Computed distance to the site's neighbours and change in volume per atom of selected antimony-doped crystals that contain phosphorus

The table lists the distance to the site's neighbours and change in volume per atom of 18 antimony-doped crystals that contain phosphorus, calculated with GFN1-xTB in tblite.

```
crystal,crystal structure,defect,mean distance to neighbours (Å),change in volume (%)
In5As4P,R3m,"Sb-doped, cell of 30 atoms",2.7927,0.851
In2AsP,Pmn2_1,"Sb-doped, cell of 32 atoms",2.7859,1.065
In5As2P3,R3m,"Sb-doped, cell of 30 atoms",2.7848,1.147
In3AsP2,Pmm2,"Sb-doped, cell of 24 atoms",2.7825,1.476
InP,wurtzite,"Sb-doped, cell of 36 atoms",2.7778,1.133
AlGaInP3,Imm2,"Sb-doped, cell of 30 atoms",2.6834,0.912
Al2GaIn2P5,R3m,"Sb-doped, cell of 30 atoms",2.6276,0.537
AlGa2As2P,Imm2,"Sb-doped, cell of 30 atoms",2.6270,1.360
AlGaAsP,Pm,"Sb-doped, cell of 48 atoms",2.6225,0.880
Al5GaAs3P3,Cm,"Sb-doped, cell of 24 atoms",2.6050,1.229
AlP,zinc blende,"Sb-doped, cell of 54 atoms",2.5967,0.406
Al5GaAs2P4,Cm,"Sb-doped, cell of 36 atoms",2.5966,0.885
Al5AsP4,I-4m2,"Sb-doped, cell of 30 atoms",2.5873,0.756
Al4Ga2As5P,Cm,"Sb-doped, cell of 36 atoms",2.5870,0.900
Al3AsP2,P3m1,"Sb-doped, cell of 24 atoms",2.5752,1.157
Al4AsP3,R3m,"Sb-doped, cell of 32 atoms",2.5725,0.816
Al5As2P3,R3m,"Sb-doped, cell of 30 atoms",2.5723,0.910
BP,wurtzite,"Sb-doped, cell of 72 atoms",2.1735,0.938
```

The change in volume per atom and the distance to the site's neighbours do not appear to be related in any clear way here. The largest distance to the site's neighbours in the table is found for Sb-doped In5As4P (2.7927 Å), the smallest for Sb-doped BP (2.1735 Å).